## Point defects in crystals that contain zirconium: defect formation energy and gap between filled and empty levels

Calculations with PBEsol in Quantum ESPRESSO supply the defect formation energy and gap between filled and empty levels of 7 point defects in crystals that contain zirconium, and these values make up the table below.

| crystal | crystal structure | defect | defect formation energy (eV) | gap between filled and empty levels (eV) |
|---|---|---|---|---|
| ZrHfO4 | P2_1 | Hf-on-Zr antisite, cell of 24 atoms | −0.348 | 4.08 |
| ZrTaS4 | – | Zr vacancy, sheet, cell of 35 atoms | 5.372 | 0.00 |
| BaZr2PbO6 | Amm2 | Pb interstitial, cell of 31 atoms | 5.353 | 0.19 |
| Zr3Si3N8 | R3 | Cu interstitial, cell of 29 atoms | 3.123 | 0.00 |
| ZrTi3O8 | Cm | Zr-on-Ti antisite (site 2 of 3), cell of 36 atoms | −0.966 | 2.44 |
| Rb2Zr3OF12 | R-3m | Rb interstitial, cell of 37 atoms | 1.056 | 0.00 |
| ZrHf2TiO8 | Cmmm | Zr-on-Hf antisite, cell of 24 atoms | 0.433 | 2.63 |

In most cases, the crystals whose gap between filled and empty levels is larger are those whose defect formation energy is lower. Consider, as a counterexample, the Pb interstitial in BaZr2PbO6 and the Rb interstitial in Rb2Zr3OF12. The gap between filled and empty levels is 0.19 eV for the Pb interstitial in BaZr2PbO6 and 0.00 eV for the Rb interstitial in Rb2Zr3OF12, whereas the defect formation energy is 5.353 eV and 1.056 eV, so the defect formation energy of the Pb interstitial in BaZr2PbO6 is higher despite its larger gap between filled and empty levels. Here the defects are neutral, and the atoms added or removed are exchanged with the pure elements.